Here are 13 films with (11-20) faces with their ionisation energy, electron affinity and band gap. Every value comes from an HSE06@PBE calculation in GPAW 26.7.0. Structure relaxation was done first, with PBEsol, and the values here build on those structures.

```
crystal              crystal structure                    film  ionisation energy (eV)  electron affinity (eV)  band gap (eV)
CaCdF4(11-20)                     R-3m                   5.7 Å                    8.42                   2.470           5.95
MgO(11-20)                    P6_3/mmc                  10.5 Å                    6.56                   1.930           4.63
MgCdSeS(11-20)                     R3m                   4.2 Å                    6.86                   3.324           3.54
Li2In2SeS3(11-20)                    –  8 Å, Se at the surface                    6.91                   3.579           3.33
ZnSe(11-20)                   wurtzite                   7.9 Å                    6.52                   3.340           3.18
MgZnCd2S4(11-20)                  P3m1                  10.0 Å                    6.72                   3.601           3.12
Zn2CdHgS4(11-20)                  P3m1                   5.9 Å                    6.70                   3.675           3.02
Al3Ga5In2N10(11-20)                  –  8 Å, In at the surface                    6.29                   3.769           2.52
Cd2PI(11-20)                       R3m                   6.5 Å                    5.88                   3.519           2.36
Si2Ge(11-20)                      P3m1         5.9 Å, H-capped                    5.16                   3.002           2.16
AlInAsP(11-20)                    P3m1                   6.1 Å                    5.74                   4.252           1.49
GaN(11-20)                        R-3m                   9.4 Å                    4.86                   3.496           1.37
Ge2SnTe2Se(11-20)                 P3m1                   8.4 Å                    4.74                   3.884           0.86
```

As the band gap goes up, the ionisation energy mostly goes up with it. MgO(11-20) breaks this: its band gap is larger than that of Li2In2SeS3(11-20), 4.63 eV against 3.33 eV, yet its ionisation energy is lower, 6.56 eV against 6.91 eV.